Below are 13 films with (100) faces. For each, the table gives maximum atomic spin moment and density of states near the Fermi level as calculated with PBEsol in VASP.

```
crystal           crystal structure                     film  max. spin moment of an atom (μB)  DOS within 0.2 eV of the Fermi level (states/eV per atom)
LiMnAs(100)                  P4/nmm                    9.6 Å                              2.92                                                      0.497
MgMnGe(100)                       –   8 Å, Mg at the surface                              2.77                                                      0.656
MnFeGe4(100)                   I422                   11.7 Å                              2.81                                                      0.656
CsCuBrCl2(100)                 Cmcm                   14.5 Å                              0.51                                                      0.676
Mn2As(100)                        –   7 Å, Mn at the surface                              2.99                                                      0.732
Hf3TiTa2Si4(100)                  –  14 Å, Ti at the surface                              0.10                                                      0.744
CdCoAs(100)                  P4/nmm                   10.0 Å                              0.00                                                      0.801
FeCoTe2(100)                   Imm2                    5.9 Å                              2.01                                                      0.807
FeMoSi2(100)                   P2_1                   13.9 Å                              1.48                                                      0.829
CoNi2Cu2Rh(100)                   –  12 Å, Rh at the surface                              1.67                                                      1.123
FeCo8(100)                   I4/mmm                   11.1 Å                              2.52                                                      1.148
CoRh(100)                         –   8 Å, Co at the surface                              1.86                                                      1.468
FeNi4Pd2(100)                  C2/m                    4.2 Å                              2.99                                                      1.592
```

Maximum atomic spin moment says little about density of states near the Fermi level in this set. No clear pattern shows. The density of states near the Fermi level of FeNi4Pd2(100) is 1.592 states/eV per atom, the highest here. The density of states near the Fermi level of LiMnAs(100) is 0.497 states/eV per atom, the lowest here.